I used VASP with rSCAN to calculate the band gaps of 11 crystals of space group Pnma. The table collects the results. Before the calculations, the crystal structures had been relaxed with r2SCAN. The column with the mean atomic mass is taken from the formula, not from the calculations.

```json
[
  {"crystal": "GaPO4", "band gap (eV)": 4.6, "mean atomic mass (u)": 27.4},
  {"crystal": "AlPO4", "band gap (eV)": 6.5, "mean atomic mass (u)": 20.3},
  {"crystal": "InPO4", "band gap (eV)": 3.7, "mean atomic mass (u)": 35.0},
  {"crystal": "ScGaO3", "band gap (eV)": 5.1, "mean atomic mass (u)": 32.5},
  {"crystal": "YPt", "band gap (eV)": 0.0, "mean atomic mass (u)": 142.0},
  {"crystal": "PdSi", "band gap (eV)": 0.0, "mean atomic mass (u)": 67.3},
  {"crystal": "VS", "band gap (eV)": 0.0, "mean atomic mass (u)": 41.5},
  {"crystal": "CuSbS2", "band gap (eV)": 0.9, "mean atomic mass (u)": 62.4},
  {"crystal": "PdGe", "band gap (eV)": 0.0, "mean atomic mass (u)": 89.5},
  {"crystal": "Ni3C", "band gap (eV)": 0.0, "mean atomic mass (u)": 47.0},
  {"crystal": "SrH2", "band gap (eV)": 3.6, "mean atomic mass (u)": 29.9}
]
```

I find that a higher mean atomic mass usually goes with a smaller band gap here. One deviation concerns CuSbS2 and VS: with 62.4 u against 41.5 u, CuSbS2 has the higher mean atomic mass, yet its band gap, 0.9 eV, is larger than the 0.0 eV of VS.

One element changes down its group in AlPO4 6.5 eV, GaPO4 4.6 eV, InPO4 3.7 eV, and each time the band gap goes down. For the crystals that contain oxygen, 4 in all, the band gap averages 5.0 eV, while the others average 0.6 eV.